### Density of states near the Fermi level and change in volume per atom for a set of titanium-doped crystals

Given below are density of states near the Fermi level and change in volume per atom of 7 titanium-doped crystals, as calculated with r2SCAN using VASP.

| crystal | crystal structure | defect | DOS within 0.4 eV of the Fermi level (states/eV per atom) | change in volume (%) |
|---|---|---|---|---|
| IrO2 | rutile | Ti-doped, cell of 24 atoms | 0.4 | −0.10 |
| ScTe | NiAs type | Ti-doped, cell of 36 atoms | 0.7 | −0.36 |
| HfTaNbC3 | I4mm | Ti-doped, cell of 30 atoms | 0.3 | −0.47 |
| HfC | rock salt | Ti-doped, cell of 32 atoms | 0.1 | −1.01 |
| ZrV2 | cubic Laves | Ti-doped, cell of 24 atoms | 1.9 | −1.05 |
| ScAl | CsCl type | Ti-doped, cell of 32 atoms | 0.5 | −1.12 |
| ZrReSi | P-62m | Ti-doped, cell of 27 atoms | 0.2 | −1.14 |

The change in volume per atom and the density of states near the Fermi level appear unrelated here. Ti-doped ZrV2 has the highest density of states near the Fermi level in the table, at 1.9 states/eV per atom. Ti-doped HfC has the lowest, at 0.1 states/eV per atom.